### Comparing density of states near the Fermi level, mean nearest-neighbour distance and work function across films with (11-20) faces

Here we look at 21 films with (11-20) faces. For each one the table gives density of states near the Fermi level, mean nearest-neighbour distance and work function, calculated with PBEsol using VASP 6.6.1.

| crystal | crystal structure | film | DOS within 0.2 eV of the Fermi level (states/eV per atom) | mean nearest-neighbour distance (Å) | work function (eV) |
|---|---|---|---|---|---|
| CuIr(11-20) | WC type | 4.0 Å | 1.11 | 2.47 | 4.586 |
| CoNiO2(11-20) | R-3m | 7.0 Å | 0.76 | 1.80 | 4.575 |
| BaPtSb(11-20) | P-6m2 | 11.3 Å | 0.64 | 2.86 | 3.572 |
| TaB2(11-20) | P6/mmm | 9.3 Å | 0.28 | 1.98 | 4.816 |
| HfSe(11-20) | WC type | 8.7 Å | 0.65 | 2.65 | 3.596 |
| TaAlSiC(11-20) | R3m | 4.5 Å | 0.35 | 2.17 | 4.124 |
| SnC(11-20) | R-3m | 3.5 Å | 0.53 | 1.78 | 3.740 |
| Al5In2Cu7(11-20) | – | 10 Å, In at the surface | 0.39 | 2.51 | 4.208 |
| WMoN2(11-20) | P3m1 | 8.7 Å | 0.55 | 1.98 | 4.238 |
| CoNiMoSi3(11-20) | R3m | 7.5 Å | 0.64 | 2.29 | 4.721 |
| BaGaAg2(11-20) | R-3m | 4.6 Å | 0.82 | 2.80 | 3.142 |
| ZrVC2(11-20) | R-3m | 4.7 Å | 0.52 | 2.07 | 3.882 |
| SbAs(11-20) | R3m | 18.3 Å | 0.12 | 2.66 | 4.496 |
| IrRu(11-20) | WC type | 8.1 Å | 1.53 | 2.57 | 4.854 |
| MgBC(11-20) | P-6m2 | 7.1 Å | 0.20 | 1.86 | 3.401 |
| AlAg(11-20) | WC type | 8.8 Å | 0.42 | 2.69 | 4.172 |
| HfMoN2(11-20) | P-6m2 | 6.0 Å | 0.89 | 2.06 | 3.985 |
| CoNiCu(11-20) | P3m1 | 4.9 Å | 1.16 | 2.36 | 4.520 |
| CoRuSi2Sb2(11-20) | R3m | 8.3 Å | 0.55 | 2.37 | 4.603 |
| PdBi(11-20) | NiAs type | 8.5 Å | 0.51 | 2.75 | 4.376 |
| WMoN(11-20) | R3m | 7.2 Å | 0.81 | 2.04 | 4.295 |

The density of states near the Fermi level is highest for IrRu(11-20) (1.53 states/eV per atom) and lowest for SbAs(11-20) (0.12 states/eV per atom). We find no clear trend connecting work function and density of states near the Fermi level for these crystals. SbAs(11-20) and CoNiCu(11-20) have nearly the same work function, 4.496 eV and 4.520 eV. Their values of density of states near the Fermi level, however, differ clearly: 0.12 states/eV per atom against 1.16 states/eV per atom.